**Volume per atom, shear modulus, density and formation energy across crystals of space group C2/m**

The numbers below are calculated, not measured: volume per atom, shear modulus, density and formation energy for 12 crystals of space group C2/m, obtained with SevenNet-0 in SevenNet 0.13.0.

| crystal | volume per atom (Å³) | shear modulus (GPa) | density (g/cm³) | formation energy (eV/atom) |
|---|---|---|---|---|
| In2Pd3Bi2 | 22.59 | 14.84 | 10.2 | -0.39 |
| Li4Mg | 19.97 | 7.96 | 0.9 | -0.02 |
| In3Ag5O4 | 19.58 | 8.67 | 6.7 | -0.39 |
| TaNbAl6 | 16.04 | 27.03 | 5.6 | -0.37 |
| CoW7 | 15.65 | 33.60 | 17.9 | 0.02 |
| LuTaO4 | 14.95 | 45.88 | 7.8 | -3.30 |
| Sr4TaRhO8 | 14.67 | 55.50 | 6.2 | -2.59 |
| CoNiCu4Sn2 | 13.81 | 29.58 | 9.2 | -0.02 |
| Zn2CdGeSn2O8 | 13.39 | 39.24 | 6.0 | -1.34 |
| YScSi2O7 | 12.55 | 57.15 | 3.6 | -3.23 |
| Mg4SiSnO8 | 10.97 | 69.12 | 4.0 | -2.48 |
| Ti5SnC6 | 10.77 | 126.67 | 5.5 | -0.53 |

Looking down the columns, crystals with a higher shear modulus usually show a smaller volume per atom. Compare LuTaO4 with CoNiCu4Sn2. Although LuTaO4 has the higher shear modulus, 45.88 GPa against 29.58 GPa, its volume per atom of 14.95 Å³ is larger than that of CoNiCu4Sn2, 13.81 Å³. If you sort by shear modulus, Ti5SnC6 comes out on top with 126.67 GPa and Li4Mg at the bottom with 7.96 GPa.

A word of caution: this kind of calculation says nothing about whether each crystal can actually be made, and some are known only on paper.